### Computed band gap and ionisation energy for films with (10-10) faces

The table lists 7 films with (10-10) faces. For each crystal it gives the band gap and ionisation energy. All values were calculated with PBE in CP2K 2026.2. Before these calculations, the structures had been relaxed with PBEsol.

| crystal | crystal structure | film | band gap (eV) | ionisation energy (eV) |
|---|---|---|---|---|
| Pb3Te2Se(10-10) | P-3m1 | 15.5 Å | 0.5 | 4.36 |
| TiSiC2(10-10) | P6_3mc | 14.0 Å | 0.5 | 4.89 |
| HgSe(10-10) | P3_121 | 13.5 Å | 0.9 | 5.57 |
| GaN(10-10) | wurtzite | 11.0 Å | 1.6 | 5.67 |
| CdS(10-10) | wurtzite | 3.6 Å | 2.1 | 5.69 |
| ZnS(10-10) | wurtzite | 16.4 Å | 2.3 | 5.97 |
| CsRbCl2(10-10) | P-3m1 | 8.0 Å | 4.5 | 6.24 |

The ionisation energy mostly grows with the band gap. A few crystals may break this pattern.